### Calculated density of states near the Fermi level and defect formation energy of point defects in crystals that contain germanium

For each of 16 point defects in crystals that contain germanium, the table records the density of states near the Fermi level and defect formation energy as calculated with r2SCAN in VASP 6.6.1.

| crystal | crystal structure | defect | DOS within 0.4 eV of the Fermi level (states/eV per atom) | defect formation energy (eV) |
|---|---|---|---|---|
| GeSb2Te4 | R-3m | Ge vacancy, cell of 27 atoms | 0.411 | 0.5 |
| Zr3Ti3SiGe2 | P-62m | Ti vacancy, cell of 26 atoms | 0.776 | 3.2 |
| Si6GeC5 | Pmm2 | C vacancy (site 3 of 3), cell of 47 atoms | 0.060 | 4.1 |
| TiVSi2Ge2 | F222 | Ge vacancy, cell of 35 atoms | 0.407 | 1.2 |
| Ti8Si7Ge | Pmmm | Ti vacancy (site 2 of 4), cell of 31 atoms | 0.576 | 1.5 |
| W2Si3Ge | P2/m | Ge-on-Si antisite (next to 1 Ge, 4 Si and 5 W), cell of 24 atoms | 0.129 | 0.8 |
| Ge2PbC3 | P3m1 | Pb-on-Ge antisite (site 2 of 2), cell of 24 atoms | 0.124 | 1.7 |
| Ge9Sn | R3m | Ge vacancy (site 2 of 9), cell of 29 atoms | 0.200 | 1.9 |
| SrNi2Ge | P6_3/mmc | Sr interstitial, cell of 33 atoms | 0.608 | 3.2 |
| SiGeSn2 | P3m1 | Sn vacancy (site 3 of 4), cell of 31 atoms | 0.224 | 3.0 |
| Si2GeC | Cmm2 | C vacancy (site 2 of 2), cell of 31 atoms | 0.085 | 1.8 |
| Si9GeC4 | Cm | Si vacancy (site 5 of 9), cell of 41 atoms | 0.152 | 1.9 |
| Pt2SiGe | Pm | Ge-on-Si antisite (site 4 of 4), cell of 32 atoms | 0.247 | 0.4 |
| Ir4SiGe3 | R3 | Ir-on-Ge antisite, cell of 32 atoms | 0.361 | 1.3 |
| Ta3Ge | Pm-3n | C interstitial, cell of 33 atoms | 0.644 | 1.2 |
| Pt4SiGe | Cmmm | Ge vacancy, cell of 23 atoms | 0.315 | 2.0 |

Of the crystals listed, the Ti vacancy in Zr3Ti3SiGe2 has the highest density of states near the Fermi level, at 0.776 states/eV per atom, and the C vacancy in Si6GeC5 the lowest, at 0.060 states/eV per atom. No consistent connection between the density of states near the Fermi level and the defect formation energy can be seen among these crystals.

Defect energies are given for neutral defects, with atoms exchanged with the pure elements.